For 16 crystals that contain cobalt, I calculated the maximum atomic spin moments with LAK in VASP, and the results are in the table below. Relaxation of the structures was done earlier, with PBEsol. Unlike the other columns, the mean atomic mass is simply worked out from the formula.

| crystal | mean atomic mass (u) | max. spin moment of an atom (μB) |
|---|---|---|
| DyFeCo4 (P-6m2) | 76 | 4.287 |
| MnCoSn2 (Heusler) | 88 | 3.520 |
| Fe2CoNi2Pt3 (Pmmm) | 109 | 3.367 |
| MnCo2Si (Heusler) | 50 | 3.203 |
| Fe2Co3Ni3Pd (P31m) | 63 | 3.011 |
| LuMnCoSi2 (I-4m2) | 69 | 3.003 |
| FeCo2Ni5 (Pm) | 58 | 2.991 |
| Sr2CrCoO6 (P4/mmm) | 38 | 2.521 |
| CoPd (WC type) | 83 | 2.122 |
| CoAg (Cmmm) | 83 | 2.117 |
| CoNi2Ru (R-3m) | 69 | 2.026 |
| YCo4B (P6/mmm) | 56 | 2.001 |
| AlCoRh (P3m1) | 63 | 1.854 |
| NbCo4W (F-43m) | 85 | 1.803 |
| CoNi3W8 (Pm-3m) | 142 | 1.587 |
| AlCo2Ag (Heusler) | 63 | 1.475 |

Of all the crystals here, DyFeCo4 has the largest maximum atomic spin moment (4.287 μB) and AlCo2Ag the smallest (1.475 μB). No clear link shows up between the maximum atomic spin moment and the mean atomic mass in this set.